Comparison of Fermi velocity, degree of spin polarisation near the Fermi level and density of states near the Fermi level across crystals of the CdI2 type

The values of Fermi velocity, degree of spin polarisation near the Fermi level and density of states near the Fermi level shown here for 10 crystals of the CdI2 type come from r2SCAN calculations carried out in VASP. Before these calculations, all structures had been relaxed using PBE.

| crystal | mean Fermi velocity (×10⁵ m/s) | degree of spin polarisation (%) | DOS within 0.2 eV of the Fermi level (states/eV per atom) |
|---|---|---|---|
| Ni2Pd | 3.083 | 74 | 1.218 |
| Ni2Pt | 3.353 | 72 | 1.167 |
| Co2Rh | 3.668 | 68 | 1.046 |
| Ni2Rh | 3.677 | 64 | 1.053 |
| Co2Pd | 3.804 | 65 | 0.828 |
| Co2Ir | 3.819 | 67 | 1.002 |
| Fe2Pt | 3.924 | 60 | 0.777 |
| CoCu2 | 5.246 | 49 | 0.557 |
| Al2Co | 5.286 | 25 | 0.456 |
| Mg2Co | 5.901 | 15 | 0.366 |

The degree of spin polarisation near the Fermi level is highest for Ni2Pd and lowest for Mg2Co, at 74 % and 15 % respectively. Crystals with a higher Fermi velocity mostly show a lower degree of spin polarisation near the Fermi level, with some exceptions. Comparing Co2Ir and Ni2Rh shows an exception. The Fermi velocity is higher for Co2Ir (3.819 ×10⁵ m/s) than for Ni2Rh (3.677 ×10⁵ m/s). The degree of spin polarisation near the Fermi level, however, is higher for Co2Ir (67 %) than for Ni2Rh (64 %). Taking only the 3 crystals that contain nickel, the mean degree of spin polarisation near the Fermi level is 70 %. For the others it is 50 %.